# Crystals of the Cu3Au type and their longitudinal speed of sound, lattice parameter a, Debye temperature and elastic constant C12

EAM calculations performed in LAMMPS provide the longitudinal speed of sound, lattice parameter a, Debye temperature and elastic constant C12 of the 15 crystals of the Cu3Au type collected here.

| crystal | longitudinal speed of sound (km/s) | a (Å) | elastic Debye temperature (K) | C12 (GPa) |
|---|---|---|---|---|
| Al3Cu | 6.4 | 3.9632 | 430 | 84.47 |
| Ni3Cu | 5.6 | 3.5436 | 450 | 136.60 |
| TaCo3 | 5.3 | 3.6675 | 376 | 193.02 |
| MgZr3 | 5.2 | 4.4826 | 290 | 95.94 |
| FePd3 | 5.0 | 3.8288 | 320 | 173.97 |
| Ni3Pd | 5.0 | 3.6361 | 369 | 133.63 |
| ZrNi3 | 4.9 | 3.7150 | 361 | 112.52 |
| FeCu3 | 4.6 | 3.6269 | 319 | 119.02 |
| NiPt3 | 4.3 | 3.8143 | 274 | 231.57 |
| Ni3Au | 4.1 | 3.6717 | 288 | 127.20 |
| AuPd3 | 4.1 | 3.9385 | 233 | 166.45 |
| TiPt3 | 4.1 | 3.9570 | 226 | 199.10 |
| MgAg3 | 3.8 | 4.1733 | 208 | 78.31 |
| Au3Pd | 3.5 | 4.0324 | 183 | 161.46 |
| AlAu3 | 3.4 | 4.0787 | 173 | 124.82 |

Ni3Cu and AlAu3 mark the two ends of the Debye temperature range, at 450 K and 173 K respectively. A higher Debye temperature is, for most entries, accompanied by a higher longitudinal speed of sound. This does not apply to every pair. ZrNi3 has a higher Debye temperature than MgZr3 (361 K and 290 K) and nevertheless a lower longitudinal speed of sound (4.9 km/s and 5.2 km/s). The 3 crystals that contain copper have a mean Debye temperature of 400 K, compared with 275 K for the others.